## Table of minimum optical phonon frequency and product of resistivity and mean free path for crystals that contain titanium

Below are 7 crystals that contain titanium. We calculated their minimum optical phonon frequency and product of resistivity and mean free path with PBEsol, using VASP.

```
crystal,min. optical phonon at Γ (cm⁻¹),resistivity × mean free path (×10⁻¹⁶ Ω m²)
TiW2CN2 (P-6m2),148,25.87
Ti3TlC (Pm-3m),143,15.76
Ti3SiN2 (Amm2),123,14.71
TiMoSi (P3m1),147,14.61
TiNbGe (P3m1),89,14.56
TiCuW (P4/nmm),110,11.18
TiCu2 (P6/mmm),85,8.49
```

Of all crystals in the table, TiW2CN2 has the largest product of resistivity and mean free path (25.87 ×10⁻¹⁶ Ω m²). TiCu2 has the smallest product of resistivity and mean free path (8.49 ×10⁻¹⁶ Ω m²). As a rule, a larger product of resistivity and mean free path comes with a higher minimum optical phonon frequency. There may be exceptions.

Compare Ti3TlC (product of resistivity and mean free path 15.76 ×10⁻¹⁶ Ω m², minimum optical phonon frequency 143 cm⁻¹) with TiMoSi (product of resistivity and mean free path 14.61 ×10⁻¹⁶ Ω m², minimum optical phonon frequency 147 cm⁻¹). Ti3TlC has the larger product of resistivity and mean free path, yet the lower minimum optical phonon frequency. Similar product of resistivity and mean free path does not mean similar minimum optical phonon frequency. TiMoSi has 14.61 ×10⁻¹⁶ Ω m² and TiNbGe has 14.56 ×10⁻¹⁶ Ω m². But the minimum optical phonon frequency is 147 cm⁻¹ for TiMoSi and 89 cm⁻¹ for TiNbGe.